# Net spin moment per atom, density of states near the Fermi level and work function of films with (100) faces, calculated values

This entry collects the net spin moment per atom, density of states near the Fermi level and work function of 9 films with (100) faces. The values are results of PBE calculations performed with the unnamed code.

```
crystal,crystal structure,film,net moment per atom (μB),DOS within 0.2 eV of the Fermi level (states/eV per atom),work function (eV)
Ni3Pt(100),C2/m,12.7 Å,0.6,1.661,5.2
FeNi3(100),Pmmn,8.1 Å,1.2,1.072,5.0
CoCu(100),C2/m,16.4 Å,0.8,0.882,4.8
MnFeGe4(100),–,"9 Å, Ge at the surface",0.5,0.717,4.5
NbMnGe4(100),C2/m,16.8 Å,0.3,0.491,4.5
Co2Si(100),Pnma,9.8 Å,0.4,1.045,4.4
Fe2Co5(100),–,"8 Å, Fe at the surface",2.0,1.193,4.3
Nb3Co8(100),C2/m,8.0 Å,0.5,1.250,4.3
AlFe6AsN2(100),I-42m,7.8 Å,0.9,0.945,4.2
```

Comparison of the work function with the net spin moment per atom reveals no consistent tendency in either direction. The values of work function lie between 4.2 eV, found for AlFe6AsN2(100), and 5.2 eV, found for Ni3Pt(100).